## Calculated band gaps of crystals that contain strontium

The following table covers 9 crystals that contain strontium. The band gaps given there were calculated in VASP with HSE06. Before these calculations, the structures were relaxed with r2SCAN. The mean atomic mass is simply derived from the formula and is not a calculated result.

| crystal | structure | mean atomic mass (u) | band gap (eV) |
|---|---|---|---|
| BaSrPb2O6 | P4mm | 73.5 | 0.0 |
| SrCu2As2 | P-3m1 | 72.9 | 0.0 |
| Sr2ZrHfP4 | Imma | 71.1 | 0.0 |
| SrAlSnH | P3m1 | 58.6 | 1.0 |
| BaSr2Ti4PbO12 | P4/mmm | 45.2 | 3.2 |
| SrSn2PbO6 | P-6m2 | 62.8 | 4.0 |
| SrPtTeO6 | P312 | 56.3 | 4.1 |
| Sr3Hf2O7 | I4/mmm | 61.0 | 5.2 |
| BaSrZrSnO6 | I-4 | 53.1 | 5.8 |

Crystals with a larger band gap tend, on the whole, to have a lower mean atomic mass. An exception can be seen in Sr3Hf2O7, whose band gap (5.2 eV) is larger than that of BaSr2Ti4PbO12 (3.2 eV), while its mean atomic mass (61.0 u) is higher than that of BaSr2Ti4PbO12 (45.2 u). Another exception is SrSn2PbO6, whose band gap of 4.0 eV is larger than that of SrAlSnH (1.0 eV), while its mean atomic mass (62.8 u) is nonetheless higher than the value for SrAlSnH (58.6 u). The 6 crystals that contain oxygen have a mean band gap of 3.7 eV, the others one of 0.3 eV.